# Crystals of space group I4/mmm that contain sulfur: density and mean nearest-neighbour distance

The table lists the density and mean nearest-neighbour distance of 9 crystals of space group I4/mmm that contain sulfur, calculated with vdW-DF-C09 in SIESTA. The column for mean atomic mass is taken from the formula of each crystal rather than calculated.

```
crystal      mean atomic mass (u)  density (g/cm³)  mean nearest-neighbour distance (Å)
Sn5Te4S                    113.60              6.2                               3.0543
Ba2Fe2S2OF2                 56.05              5.4                               2.4101
ZnGe4S5                     51.62              4.5                               2.5514
HgGe4S5                     65.14              5.4                               2.6488
Sr2Fe2S2OF2                 45.01              4.8                               2.3260
Ge4PbS5                     65.80              5.1                               2.6298
Ca2Fe2S2OF2                 34.44              4.1                               2.2466
Pb5Te4S                    157.85              8.1                               3.1228
Ge5Te4S                     90.56              5.9                               2.8627
```

Sorting by mean atomic mass roughly sorts by density too: a higher mean atomic mass mostly goes with a higher density. An exception appears with Ge4PbS5, whose mean atomic mass of 65.80 u exceeds that of Ba2Fe2S2OF2 (56.05 u). Its density, 5.1 g/cm³, is nevertheless lower than that of Ba2Fe2S2OF2, 5.4 g/cm³. Density equals mean atomic mass divided by volume per atom. The atoms of Ge4PbS5 are heavier than those of Ba2Fe2S2OF2, but they also occupy more space, 21.41 Å³ against 17.36 Å³, which makes Ge4PbS5 the less dense of the two. Going down the group, the density rises at each step: Ge5Te4S 5.9 g/cm³, Sn5Te4S 6.2 g/cm³, Pb5Te4S 8.1 g/cm³. The highest density in the table belongs to Pb5Te4S (8.1 g/cm³), the lowest to Ca2Fe2S2OF2 (4.1 g/cm³).